Calculated Young's modulus and density of states near the Fermi level of crystals that contain zirconium

Listed below are the Young's modulus and density of states near the Fermi level of 7 crystals that contain zirconium. All values were obtained from PBE calculations in VASP.

\begin{tabular}{lrr}
\hline
crystal & Young's modulus (GPa) & DOS within 0.2 eV of the Fermi level (states/eV per atom) \\
\hline
ZrTiC2 (P4/mmm) & 399.4 & 0.16 \\
Zr5CN4 (I4/mmm) & 386.4 & 0.31 \\
Zr3Ru2WSi3 (Amm2) & 270.7 & 0.39 \\
ZrNiPtSi2 (I-4m2) & 169.8 & 0.69 \\
ZrPtSi2 (Pmn2\_1) & 136.7 & 0.28 \\
ZrIrP2 (P4/nmm) & 123.9 & 0.44 \\
Zr4CuHg (P4/mmm) & 100.1 & 0.85 \\
\hline
\end{tabular}

Among the listed crystals, the Young's modulus is highest for ZrTiC2 (399.4 GPa) and lowest for Zr4CuHg (100.1 GPa). A higher Young's modulus is mostly accompanied by a lower density of states near the Fermi level in this table. Zr3Ru2WSi3 and ZrPtSi2 do not follow this trend. Zr3Ru2WSi3 has the higher Young's modulus (270.7 GPa against 136.7 GPa), but its density of states near the Fermi level is higher (0.39 states/eV per atom against 0.28 states/eV per atom).